Here we list band gap and effective hole mass for 6 crystals of space group Cm. The calculations used PBE+D3(BJ) and were run in VASP 6.6.1. Unlike the other values, the mean atomic mass does not come from the calculations. It is fixed by the formula.

| crystal | band gap (eV) | mean atomic mass (u) | hole mass (mₑ) |
|---|---|---|---|
| Al6Se5S | 1.171 | 49.07 | 0.4 |
| InBi2SbSe6 | 0.449 | 112.84 | 0.5 |
| Al2SeS | 1.258 | 41.25 | 0.5 |
| In3SbSe4S2 | 0.442 | 84.62 | 0.6 |
| WMo3Se4S4 | 0.785 | 76.32 | 0.8 |
| Mo2TeSe3 | 0.659 | 92.74 | 1.1 |

- The band gap is largest for Al2SeS and smallest for In3SbSe4S2. The values are 1.258 eV and 0.442 eV.
- Sorting by mean atomic mass roughly reverses the order by band gap. Crystals with a higher mean atomic mass mostly have a smaller band gap.
- The trend does not hold for InBi2SbSe6 and In3SbSe4S2. Mean atomic mass: 112.84 u for InBi2SbSe6, 84.62 u for In3SbSe4S2. Band gap: 0.449 eV for InBi2SbSe6, 0.442 eV for In3SbSe4S2. So InBi2SbSe6 has the higher mean atomic mass, but its band gap is larger.

Whether a crystal can be made is not shown by these calculations. Some entries are known only in theory.